The table lists 10 crystals that contain tin together with their volume per atom and effective hole mass, as calculated with rev-vdW-DF2 in VASP 6.6.1. We did not calculate the mean atomic mass. It is simply worked out from the formula.

```
crystal     structure  volume per atom (Å³)  mean atomic mass (u)  hole mass (mₑ)
ZnSn5O6          P4mm                  17.8                    63           1.247
ZrPt2SnS8          P2                  21.1                    71           1.026
ZrSnS4          P-3m1                  22.7                    56           0.746
MgSnP2S6           C2                  22.7                    40           0.952
GeSnS2             Cc                  22.9                    64           0.424
Ge7SnSe6S2         Pm                  23.4                    73           0.502
ZrPtSnSe6          R3                  24.8                    98           0.400
GeSn3Se4           Pm                  26.3                    93           0.242
Ge3SnCl8        P-6m2                  28.5                    52           2.305
SnPbTeS        Pmn2_1                  29.5                   121           0.127
```

As a rough rule here, the higher the mean atomic mass, the smaller the effective hole mass. The trend does not hold for ZnSn5O6 compared with MgSnP2S6. With 63 u against 40 u, ZnSn5O6 has the higher mean atomic mass, but its effective hole mass of 1.247 mₑ is larger than that of MgSnP2S6, which is 0.952 mₑ. The 3 crystals that contain selenium have a mean effective hole mass of 0.381 mₑ, compared with 0.975 mₑ for the rest.